Below are 12 crystals of space group I-4m2. Their elastic constant C33, minimum optical phonon frequency and Young's modulus come from calculations with PBEsol, run in the unnamed code.

```
crystal     C33 (GPa)  min. optical phonon at Γ (cm⁻¹)  Young's modulus (GPa)
ZrTi2WC4       627.33                            178.7                  498.8
Zr2HfAlN4      578.32                             68.3                  425.6
Hf2TiNbN4      648.98                            141.2                  424.4
TaWO4          325.34                            120.2                  289.5
TiMoC          274.91                            161.8                  266.4
Ga3In2N5       229.41                             85.3                  202.7
NbVC           261.99                            180.6                  192.1
MgZn4O5        161.23                             86.3                  111.7
In2CuAsS2       84.14                             44.2                   66.9
Sn4Pb           54.27                             23.9                   45.1
MgHg4Se5        58.22                             19.3                   38.8
LiIn2BiSe2      31.55                             22.6                   34.8
```

On the whole, a higher elastic constant C33 goes with a higher Young's modulus in this table. A few crystals may not follow this. Not every pair fits. Compare Hf2TiNbN4 (elastic constant C33 648.98 GPa, Young's modulus 424.4 GPa) with ZrTi2WC4 (elastic constant C33 627.33 GPa, Young's modulus 498.8 GPa). The elastic constant C33 is higher for Hf2TiNbN4, and yet the Young's modulus is lower. For the Young's modulus, a mean of 396.5 GPa holds for the 3 crystals that contain titanium, and a mean of 156.4 GPa for the others.